Calculations with PBEsol in VASP gave the minimum direct gap and density shown here. The set covers 9 crystals that contain nitrogen.

| crystal | structure | minimum direct gap (eV) | density (g/cm³) |
|---|---|---|---|
| Si2CN4 | Aea2 | 4.313 | 2.2 |
| CsN3 | P4/mmm | 3.875 | 3.3 |
| Al3Ga2N5 | R3m | 2.826 | 4.5 |
| Li5NCl2 | R-3m | 2.081 | 1.9 |
| Zr2N2O | Cc | 2.000 | 5.9 |
| LuScInN3 | Imm2 | 1.460 | 8.5 |
| Y2Sc3In2N7 | R3m | 1.343 | 6.1 |
| Si2PbN4 | Cc | 1.142 | 6.4 |
| Al3In5N8 | Cmm2 | 0.626 | 5.9 |

The density spans from 1.9 g/cm³ for Li5NCl2 to 8.5 g/cm³ for LuScInN3. In most cases, where the minimum direct gap is larger, the density is lower. Not all pairs follow the trend. LuScInN3 has a larger minimum direct gap than Al3In5N8 (1.460 eV vs. 0.626 eV). Its density is higher, though: 8.5 g/cm³ vs. 5.9 g/cm³.